Comparing net spin moments per atom across crystals that contain europium

We use FLEUR MaX-R8.1 with PBEsol to calculate the net spin moments per atom of 11 crystals that contain europium. The table shows the results. The mean atomic mass does not come from the calculations. It follows directly from the chemical formula.

| crystal | structure | net moment per atom (μB) | mean atomic mass (u) |
|---|---|---|---|
| EuSn3 | Cu3Au type | 0.000 | 127 |
| EuBi3 | P4/mmm | 0.000 | 195 |
| BaEuHf2O6 | P4/mmm | 0.700 | 74 |
| SrEuAgAuAs2 | P3m1 | 1.163 | 116 |
| EuPtGe3 | I4mm | 1.353 | 113 |
| EuTiO3 | cubic perovskite | 1.360 | 50 |
| EuZn2AsP | P3m1 | 1.393 | 78 |
| EuCdCuPd | F-43m | 1.705 | 109 |
| CaEuBi | I4/mmm | 2.469 | 134 |
| Li2Eu | cubic Laves | 2.564 | 55 |
| Eu2AgGe | Heusler | 3.399 | 121 |

We find no clear connection between the net spin moment per atom and the mean atomic mass of these crystals. EuPtGe3 and EuTiO3 have nearly the same net spin moment per atom (1.353 μB and 1.360 μB), but their mean atomic masses differ clearly (113 u and 50 u).